For 10 crystals that contain palladium, the following table gives the densities of states near the Fermi level. These values come from calculations with SCAN, carried out in VASP. Before these calculations, the crystal structures had been relaxed with a different method, namely PBEsol. The mean atomic mass requires no calculation of the crystal at all, since it follows from the formula.

```
crystal	mean atomic mass (u)	DOS within 0.2 eV of the Fermi level (states/eV per atom)
V3ZnCu3Pd (P4mm)	64.4	0.618
Fe2PdPt (Pmmm)	103.3	0.598
InPd4Bi (P-6m2)	124.9	0.498
BaPd2Bi2 (P4/mmm)	153.6	0.407
NiPdGe2 (Pmn2_1)	77.6	0.290
NiPdSi2 (Pmn2_1)	55.3	0.276
NiPdSn2 (Pmn2_1)	100.6	0.253
PdPtSn2 (Pmn2_1)	134.7	0.230
PdPtSi2 (Pmn2_1)	89.4	0.219
PdIrSi2 (P2_1/m)	88.7	0.218
```

- The two ends of the table in density of states near the Fermi level are V3ZnCu3Pd, with 0.618 states/eV per atom, and PdIrSi2, with 0.218 states/eV per atom, the former having the highest density of states near the Fermi level and the latter the lowest density of states near the Fermi level.
- Knowing the density of states near the Fermi level of a crystal in this table tells us little about its mean atomic mass, since the two are not related in any evident way.
- Averaged over the 3 crystals that contain silicon, the density of states near the Fermi level comes to 0.238 states/eV per atom. The remaining crystals give a mean of 0.413 states/eV per atom.